**Table of maximum gap near the Fermi level and substitution energy for point defects in crystals that contain oxygen**

The following table gives calculated values for 7 point defects in crystals that contain oxygen: the maximum gap near the Fermi level and substitution energy, obtained with HSE06 in the unnamed plane-wave code.

| crystal | crystal structure | defect | max. gap near the Fermi level (eV) | substitution energy (eV) |
|---|---|---|---|---|
| Ni2SiO4 | spinel | Pt-doped, cell of 28 atoms | 2.3 | 5.0 |
| BaTiO3 | R3m | H-doped, cell of 35 atoms | 3.3 | 4.6 |
| NbBr2O | – | Sb-doped, sheet, cell of 32 atoms | 1.2 | 4.5 |
| LiNb3O8 | Cmcm | Pb-doped, cell of 48 atoms | 3.7 | 3.0 |
| Sc6TeO12 | R-3 | Ti-doped, cell of 38 atoms | 2.6 | 2.2 |
| ZrSiO4 | I4_1/amd | V-doped, cell of 48 atoms | 3.6 | 1.7 |
| SrSiO3 | cubic perovskite | Ca-doped, cell of 40 atoms | 5.0 | -0.4 |

Of the crystals in the table, Ca-doped SrSiO3 has the largest maximum gap near the Fermi level (5.0 eV) and Sb-doped NbBr2O has the smallest maximum gap near the Fermi level (1.2 eV). As a tendency, a larger maximum gap near the Fermi level goes with a lower substitution energy. A few crystals may depart from it. An exception can be seen in Pt-doped Ni2SiO4 and Sb-doped NbBr2O. With a maximum gap near the Fermi level of 2.3 eV against 1.2 eV, Pt-doped Ni2SiO4 has the larger maximum gap near the Fermi level, and still its substitution energy is higher: 5.0 eV against 4.5 eV for Sb-doped NbBr2O. The defects are neutral, and their energies are for atoms exchanged with the pure elements.